Listed below are 14 single layers that contain sulfur with their electron affinity and ionisation energy, as obtained from r2SCAN+rVV10 calculations in the unnamed code.

| crystal | electron affinity (eV) | ionisation energy (eV) |
|---|---|---|
| HgSO4 | 4.825 | 7.6 |
| Li3AlGa2S6 | 4.090 | 7.3 |
| Li3Ga2InS6 | 4.362 | 7.3 |
| Li3ScGa2S6 | 4.419 | 7.2 |
| SnS2 | 5.166 | 7.1 |
| Nb2S5 | 5.790 | 6.9 |
| Li3Ga2FeS6 | 5.854 | 6.8 |
| ZrTiSnS6 | 5.699 | 6.8 |
| SnSeS | 5.299 | 6.5 |
| HfTiVS6 | 6.124 | 6.2 |
| WS2 | 3.983 | 6.0 |
| Hf4PtTe2S8 | 4.976 | 5.1 |
| Sn3Se3S | 4.611 | 5.0 |
| SnS | 3.051 | 4.9 |

At the upper end of the range of electron affinity lies HfTiVS6 with 6.124 eV. At the lower end lies SnS with 3.051 eV. From these values, no systematic dependence of the electron affinity on the ionisation energy can be identified.